# Calculated energy above the bulk and mean nearest-neighbour distance of single layers

For 7 single layers, the energy above the bulk and mean nearest-neighbour distance were calculated with PBE+D3(BJ) using the unnamed code, and the results are given in the following table.

```
crystal    energy above the bulk (J/m²)  mean nearest-neighbour distance (Å)
Hf3Se5S                             0.4                                2.627
HfSeS                               0.4                                2.588
Ga3Te2Se                            0.3                                2.520
Ga2TeSe                             0.3                                2.513
TiPtTeSe3                           0.5                                2.511
Cu2TeSe                             0.6                                2.481
PtSeS                               0.6                                2.444
```

The largest mean nearest-neighbour distance in the table was that of Hf3Se5S (2.627 Å), and the smallest was that of PtSeS (2.444 Å). On the whole, where the mean nearest-neighbour distance was larger, the energy above the bulk was lower. Compared with Ga3Te2Se, Hf3Se5S had a larger mean nearest-neighbour distance, 2.627 Å against 2.520 Å, and yet a higher energy above the bulk, 0.4 J/m² against 0.3 J/m², contrary to the tendency. The crystals Ga2TeSe and TiPtTeSe3 had nearly the same mean nearest-neighbour distance (2.513 Å and 2.511 Å) but clearly different values of energy above the bulk (0.3 J/m² and 0.5 J/m²).